Computed degree of spin polarisation near the Fermi level and net spin moment per atom, crystals of space group Imm2

The data set covers 8 crystals of space group Imm2. Their degree of spin polarisation near the Fermi level and net spin moment per atom are computed values, from PBEsol calculations run in VASP. Unlike the other columns, the mean atomic mass comes straight from the composition and involves no calculation of the crystal.

```
crystal    degree of spin polarisation (%)  net moment per atom (μB)  mean atomic mass (u)
LiLaRu2O6                                5                      0.11                  44.4
NaLaRu2O6                                7                      0.24                  46.0
KLaRu2O6                                 5                      0.32                  47.6
NbCrMoN3                                27                      0.45                  47.1
MnZn2Ge2                                23                      0.58                  66.2
CrHg2Ge2                                21                      0.76                 119.7
MnPtTe2                                  9                      0.86                 126.3
Co3Pd                                   69                      1.37                  70.8
```

There is a broad tendency for a higher degree of spin polarisation near the Fermi level to go with a larger net spin moment per atom. One counter-example is NbCrMoN3, whose degree of spin polarisation near the Fermi level of 27 % is higher than the 9 % of MnPtTe2. Even so, its net spin moment per atom is smaller, at 0.45 μB compared with 0.86 μB. The series LiLaRu2O6 5 %, NaLaRu2O6 7 %, KLaRu2O6 5 % replaces one element by the next member of its group each time, yet the degree of spin polarisation near the Fermi level shows no steady trend.